Minimum direct gap and formation energy of crystals of space group R-3m: calculated values

Below, 11 crystals of space group R-3m are listed together with their minimum direct gap and formation energy, which were obtained from PBEsol calculations in the unnamed code.

| crystal | minimum direct gap (eV) | formation energy (eV/atom) |
|---|---|---|
| Zr3HfO8 | 3.70 | -3.48 |
| Zr4TiO10 | 2.15 | -3.35 |
| Zr4SiO10 | 2.52 | -3.10 |
| Sr3Nb2O8 | 4.28 | -2.94 |
| LuCuO2 | 2.67 | -2.37 |
| Mg3ZnSn2O8 | 1.26 | -2.10 |
| Sr3Bi2O8 | 1.18 | -1.77 |
| Cs2Sn2O3 | 0.86 | -1.46 |
| ZrSn3S8 | 0.65 | -0.67 |
| Na4HgP2 | 1.08 | -0.35 |
| InP | 0.56 | -0.11 |

Of all entries, Sr3Nb2O8 has the largest minimum direct gap, at 4.28 eV, while InP has the smallest, at 0.56 eV. Where the minimum direct gap is larger, the formation energy is mostly lower.

This tendency is not followed by Sr3Nb2O8 and Zr4TiO10. Although Sr3Nb2O8 has the larger minimum direct gap (4.28 eV, compared with 2.15 eV for Zr4TiO10), its formation energy of -2.94 eV/atom is higher than the -3.35 eV/atom of Zr4TiO10. For the 8 entries that contain oxygen, the mean minimum direct gap comes to 2.33 eV. The other entries give a mean of 0.76 eV.